### Crystals of space group P2_1 compared by band gap and formation energy

Below are 7 crystals of space group P2_1. Their band gap and formation energy were calculated using r2SCAN as implemented in VASP 6.6.1. The mean atomic mass is not a calculated result but follows from the formula.

| crystal | mean atomic mass (u) | band gap (eV) | formation energy (eV/atom) |
|---|---|---|---|
| Pt2SbN3 | 92.3 | 0.00 | 0.435 |
| SiGe | 50.4 | 0.67 | 0.012 |
| LiAgGeS3 | 47.3 | 2.08 | -0.682 |
| PdRuSi2 | 65.9 | 0.00 | -0.546 |
| KAgGeS3 | 52.6 | 2.36 | -0.693 |
| Pt2BiN3 | 106.9 | 0.00 | 0.602 |
| NaAgGeS3 | 49.9 | 1.86 | -0.641 |

In most cases a crystal with a larger band gap has a lower formation energy. One exception is SiGe, whose band gap of 0.67 eV is larger than the 0.00 eV of PdRuSi2, whilst its formation energy, 0.012 eV/atom, is higher than -0.546 eV/atom. The series LiAgGeS3 2.08 eV, NaAgGeS3 1.86 eV, KAgGeS3 2.36 eV changes one element down a group, but the band gap neither rises nor falls throughout.